# Table of band gap and ionisation energy for films with (010) faces

Listed below are 19 films with (010) faces with their band gap and ionisation energy, all calculated in VASP 6.6.1 with MS2. The geometries used here had been relaxed with PBEsol.

| crystal | crystal structure | film | band gap (eV) | ionisation energy (eV) |
|---|---|---|---|---|
| Li2MnO2F(010) | Cc | 4.4 Å | 0.3 | 3.8 |
| SnPb5Se6(010) | C2/m | 12.9 Å | 0.6 | 4.3 |
| SnS(010) | Pnma | 6.0 Å | 0.7 | 5.0 |
| Sb4Te5Se(010) | C2/m | 8.5 Å | 0.7 | 4.9 |
| ScInCu2O4(010) | C2/m | 8.1 Å | 0.8 | 4.2 |
| GePbSeS(010) | Pmn2_1 | 11.5 Å | 0.8 | 3.6 |
| Al2In3As4N(010) | R3m | 8.1 Å | 0.9 | 5.3 |
| Ge2SiN4(010) | P2_1/m | 7.6 Å | 1.2 | 6.0 |
| Si3Ge2Sn(010) | Imm2 | 8.1 Å, H-capped | 1.2 | 4.7 |
| Al2GaIn3As3P3(010) | Cm | 18.4 Å | 1.3 | 5.4 |
| HfSiO4(010) | Cmmm | 16.3 Å | 1.6 | 7.2 |
| MgZnO2(010) | – | 11 Å, Mg at the surface | 1.8 | 5.2 |
| MgZn2SnO4(010) | – | 11 Å, Sn at the surface | 2.1 | 5.6 |
| SiGeO4(010) | Cmmm | 6.1 Å | 2.8 | 8.2 |
| NaHO(010) | P2_1/m | 10.1 Å | 2.9 | 4.2 |
| B4PN3(010) | Cm | 5.4 Å | 3.0 | 5.9 |
| K4SeC4S3N4(010) | – | 13 Å, Se at the surface | 4.5 | 6.1 |
| KCSN(010) | – | 13 Å, S at the surface | 4.6 | 6.1 |
| ZrHfO4(010) | P2_1/m | 6.9 Å | 4.6 | 7.0 |

Where the ionisation energy is higher, the band gap is usually larger as well. Compared with NaHO(010), Al2In3As4N(010) has the higher ionisation energy (5.3 eV against 4.2 eV) and still the smaller band gap (0.9 eV against 2.9 eV). Crystals that contain nitrogen, 5 in number, average 2.8 eV in band gap. The remaining ones average 1.6 eV. With almost equal ionisation energy, 6.0 eV for Ge2SiN4(010) and 6.1 eV for K4SeC4S3N4(010), the two differ clearly in band gap: 1.2 eV against 4.5 eV.